Crystals that contain nitrogen: Debye temperature and Young's modulus

Listed here are 8 crystals that contain nitrogen together with their Debye temperature and Young's modulus, each obtained from a MACE-MPA-0 calculation in MACE.

```
crystal           elastic Debye temperature (K)  Young's modulus (GPa)
HgSiPN (P3m1)                            265.98                     75
Ta2NbPN2 (Pm)                            276.51                    112
CaMgZnN2 (P2/c)                          582.46                    172
NbN (rock salt)                          426.59                    180
Mn2N (P-31m)                             523.56                    193
LaGeNO2 (Pmma)                           555.29                    262
TiMoCN (R3m)                             588.27                    270
ScAl6GaN8 (C2/m)                         923.44                    373
```

Of the crystals in the table, ScAl6GaN8 has the highest Young's modulus, at 373 GPa, and HgSiPN has the lowest, at 75 GPa. As a rule, though with exceptions, a crystal whose Debye temperature is higher also has a higher Young's modulus. Compare CaMgZnN2 with Mn2N. The former has the higher Debye temperature, 582.46 K against 523.56 K, but its Young's modulus is lower, 172 GPa against 193 GPa.